### Films with (10-10) faces that contain silicon: density of states near the Fermi level and work function

For 16 films with (10-10) faces that contain silicon, density of states near the Fermi level and work function were calculated with PBEsol, using VASP. The table gives the results.

```
crystal             crystal structure                     film  DOS within 0.2 eV of the Fermi level (states/eV per atom)  work function (eV)
NiRuSi(10-10)                   P-62m                   11.5 Å                                                       1.01                 5.0
Al7Pt6Si2(10-10)                    –  11 Å, Si at the surface                                                       0.32                 4.9
Co2NiSi6(10-10)                 P-3m1                    6.5 Å                                                       0.51                 4.9
Ni2RuSi6(10-10)                 P-3m1                   10.0 Å                                                       0.33                 4.9
CoNi2Si6(10-10)                 P-3m1                   13.1 Å                                                       0.28                 4.8
Pd6Si2Ge(10-10)                 P-62m                   11.3 Å                                                       0.26                 4.8
Pd2Si(10-10)                    P-62m                   16.8 Å                                                       0.23                 4.8
HfSi(10-10)                 NiAs type                   15.9 Å                                                       0.28                 4.6
MgAgPtSi(10-10)                     –   7 Å, Ag at the surface                                                       0.48                 4.5
MgCdPtSi(10-10)                     –   7 Å, Cd at the surface                                                       0.43                 4.3
ZrReSi(10-10)                   P-62m                   18.0 Å                                                       0.45                 4.1
MgSc2Cu3Si3(10-10)                  –  11 Å, Mg at the surface                                                       0.46                 4.0
CaNi2Si(10-10)               P6_3/mmc                   10.3 Å                                                       0.55                 3.6
ScHfSi(10-10)                P6_3/mmc                   12.1 Å                                                       1.02                 3.4
MgScPtSi(10-10)                P6_3mc                    7.5 Å                                                       0.45                 3.3
ScCuSi(10-10)                   P-62m                   16.4 Å                                                       0.30                 3.2
```

- Across these crystals, density of states near the Fermi level does not follow work function in any clear way.
- NiRuSi(10-10) has the largest work function in the table, 5.0 eV. ScCuSi(10-10) has the smallest, 3.2 eV.
- Averaged over the 4 crystals that contain scandium, the work function comes to 3.5 eV. Over the others it comes to 4.6 eV.